# Table of volume per atom, effective electron mass, minimum direct gap and effective hole mass for crystals of four elements

This report covers 11 crystals of four elements. For each of them I calculated the volume per atom, effective electron mass, minimum direct gap and effective hole mass with PBEsol in VASP 6.6.1, and the table gives the values.

```
crystal	structure	volume per atom (Å³)	electron mass (mₑ)	minimum direct gap (eV)	hole mass (mₑ)
MgSnAsP	I2_12_12_1	26.1	0.1	0.86	0.2
BaSrIn2As2	Pm	30.5	0.3	0.80	0.2
AlGa3As3P	Cm	22.1	0.1	0.90	0.1
Sr2ZrPbO6	P4/m	14.2	0.3	1.67	1.2
YAl6GaN8	Pm	11.4	0.3	3.26	3.1
ScAlIn2N4	I-4	13.8	0.3	1.90	3.5
NbTl3Se2S2	Fmm2	28.4	0.7	1.52	0.5
SrTi2PbO6	P-6m2	13.2	0.8	1.62	2.4
Li16Ta2As8O	R-3	17.1	0.5	1.78	0.9
YAlAsP	R3m	26.5	0.6	1.60	0.4
Sr2ZrGeO6	Amm2	12.8	0.3	2.70	1.4
```

BaSrIn2As2 comes out with the largest volume per atom in the table, 30.5 Å³, while the smallest volume per atom, 11.4 Å³, belongs to YAl6GaN8. On the whole, a smaller minimum direct gap is mostly found in the crystals whose volume per atom is larger. I note an exception in NbTl3Se2S2 compared with MgSnAsP: its volume per atom is larger (28.4 Å³ versus 26.1 Å³), while its minimum direct gap is larger (1.52 eV versus 0.86 eV).